### Calculated minimum direct gaps of crystals that contain scandium

The following entries cover 9 crystals that contain scandium. Their minimum direct gaps are calculated values, obtained with PBE in CP2K. Structural relaxation had been carried out earlier with PBEsol. The mean atomic mass is not a calculated result but follows directly from the formula.

```
crystal    structure  minimum direct gap (eV)  mean atomic mass (u)
ScInPN           R3m                    0.772                 51.19
Sc2AlBN4          Pm                    0.435                 22.97
Y2Sc2InN5     I4/mmm                    0.239                 45.26
Sc3Ga2N5      I4/mmm                    0.227                 34.43
Sc2O3            R-3                    4.177                 27.58
Sc4InN5       I4/mmm                    0.199                 36.47
Sc5Al2N7        C2/m                    1.302                 26.91
ScGaCu2O4       C2/m                    1.286                 38.22
Ba2ScNbO6       Pmm2                    1.287                 50.85
```

The minimum direct gap and the mean atomic mass show no clear relation in this table.